We ran LDA calculations in Quantum ESPRESSO 7.5 on 7 crystals of four elements, and the table shows the resulting densities of states near the Fermi level. These calculations start from structures that had already been relaxed with r2SCAN+D3(BJ). While the other values are calculated, the mean atomic mass is read off from the composition given by the formula.

```json
[
  {"crystal": "NbPtTe2Se2 (Pm)", "DOS within 0.2 eV of the Fermi level (states/eV per atom)": 0.617, "mean atomic mass (u)": 116.85},
  {"crystal": "GaAuIN (R3m)", "DOS within 0.2 eV of the Fermi level (states/eV per atom)": 0.322, "mean atomic mass (u)": 101.90},
  {"crystal": "ReWSe2S2 (P-6m2)", "DOS within 0.2 eV of the Fermi level (states/eV per atom)": 0.437, "mean atomic mass (u)": 98.69},
  {"crystal": "TiMoSe2S2 (P3m1)", "DOS within 0.2 eV of the Fermi level (states/eV per atom)": 0.286, "mean atomic mass (u)": 60.98},
  {"crystal": "Al2In2SbN3 (P3m1)", "DOS within 0.2 eV of the Fermi level (states/eV per atom)": 0.146, "mean atomic mass (u)": 55.92},
  {"crystal": "HfZnGa2O6 (P-6m2)", "DOS within 0.2 eV of the Fermi level (states/eV per atom)": 0.111, "mean atomic mass (u)": 47.93},
  {"crystal": "Ga2CdSiO6 (P-6m2)", "DOS within 0.2 eV of the Fermi level (states/eV per atom)": 0.066, "mean atomic mass (u)": 37.59}
]
```

Sorting the table by mean atomic mass shows the density of states near the Fermi level mostly rising with it, so crystals with a higher mean atomic mass usually have a higher density of states near the Fermi level. GaAuIN and ReWSe2S2 break the pattern: GaAuIN has the higher mean atomic mass of the two (101.90 u versus 98.69 u), and still its density of states near the Fermi level (0.322 states/eV per atom) is lower than that of ReWSe2S2 (0.437 states/eV per atom). The 3 crystals that contain selenium have a mean density of states near the Fermi level of 0.447 states/eV per atom, while the others average 0.161 states/eV per atom.